### Formation energy, volume per atom and effective electron mass in a set of crystals that contain silver

Here we have calculated the formation energy, volume per atom and effective electron mass for 8 crystals that contain silver, using PBEsol as the method and Quantum ESPRESSO 7.5 as the program, and collected the results in a table.

| crystal | structure | formation energy (eV/atom) | volume per atom (Å³) | electron mass (mₑ) |
|---|---|---|---|---|
| LiIn2AgTe4 | I-4 | -0.3907 | 32.685 | 0.098 |
| AlGaAg2S4 | I-4 | -0.6456 | 20.815 | 0.175 |
| NaAgIBr | R3m | -0.9338 | 27.079 | 0.233 |
| RbAgBr2 | P-3m1 | -1.0697 | 29.813 | 0.278 |
| LaAgF4 | R-3m | -2.9866 | 16.032 | 0.601 |
| Cu3AgO2 | Cmce | -0.3257 | 13.788 | 0.888 |
| LiAgH2O2 | Pma2 | -1.0104 | 9.245 | 1.076 |
| V2AgHO6 | R3 | -1.6731 | 10.437 | 1.642 |

Reading down the column, we find that the effective electron mass is largest for V2AgHO6, at 1.642 mₑ, and smallest for LiIn2AgTe4, at 0.098 mₑ. As a rule of thumb for this table, a larger effective electron mass mostly comes with a smaller volume per atom, even if not every pair of crystals follows it. The comparison of RbAgBr2 with AlGaAg2S4 goes against the trend. Although RbAgBr2 has the larger effective electron mass of the two, 0.278 mₑ rather than 0.175 mₑ, its volume per atom is larger: 29.813 Å³ against 20.815 Å³. If we separate the crystals that contain oxygen from the others, we find a mean effective electron mass of 1.202 mₑ for these 3 and 0.277 mₑ for the remaining ones.